Density of states near the Fermi level and volume per atom for a set of crystals that contain hafnium

I run rev-vdW-DF2 calculations in VASP for 7 crystals that contain hafnium, and the table shows the resulting density of states near the Fermi level and volume per atom. I include the mean atomic mass for comparison, but it comes straight from the formula, not from the calculations.

```
crystal,structure,DOS within 0.2 eV of the Fermi level (states/eV per atom),volume per atom (Å³),mean atomic mass (u)
HfSnTe4,P2/m,0.46,31.8,135
HfSi2,Cmcm,0.25,16.3,78
HfWTe4,P2/m,0.62,27.0,145
Hf2TiTe6,P-3m1,0.39,28.6,130
HfSnSe2S2,P2/m,0.21,24.4,87
HfVSe2S2,P3m1,0.33,21.1,75
HfSiC2,Pmm2,0.37,12.4,58
```

The volume per atom ranges from 12.4 Å³ for HfSiC2 up to 31.8 Å³ for HfSnTe4. I see a tendency for the mean atomic mass to be higher in crystals whose volume per atom is larger. Against this tendency, HfSnTe4 has a larger volume per atom than HfWTe4 (31.8 Å³ against 27.0 Å³) and yet a lower mean atomic mass (135 u against 145 u). The crystals that contain tellurium (3 of them) have a mean volume per atom of 29.1 Å³, the others one of 18.6 Å³.